## Crystals that contain arsenic and their effective electron mass and formation energy

This table covers 8 crystals that contain arsenic. For each, it gives the effective electron mass and formation energy. We calculated them with r2SCAN in VASP.

| crystal | structure | electron mass (mₑ) | formation energy (eV/atom) |
|---|---|---|---|
| CdSiSbAs | I2_12_12_1 | 0.056 | -0.066 |
| Ga2InAsP2 | Cm | 0.085 | -0.443 |
| AlGaIn3AsP4 | Cm | 0.103 | -0.451 |
| Cs2SnAs2 | Ibam | 0.218 | -0.590 |
| Rb4ZnAsP | R3m | 0.275 | -0.533 |
| Al2AsP | P-4m2 | 0.296 | -0.683 |
| Sr3As4 | Fdd2 | 0.375 | -1.158 |
| InAsO3 | R3m | 0.481 | -1.554 |

CdSiSbAs has the highest formation energy in the table, -0.066 eV/atom. InAsO3 has the lowest, -1.554 eV/atom. There is an inverse trend between the formation energy and the effective electron mass. Crystals with a higher formation energy mostly show a smaller effective electron mass. Rb4ZnAsP and Cs2SnAs2 go against this trend. Rb4ZnAsP has the higher formation energy of the two, -0.533 eV/atom against -0.590 eV/atom. Yet its effective electron mass is larger: 0.275 mₑ against 0.218 mₑ.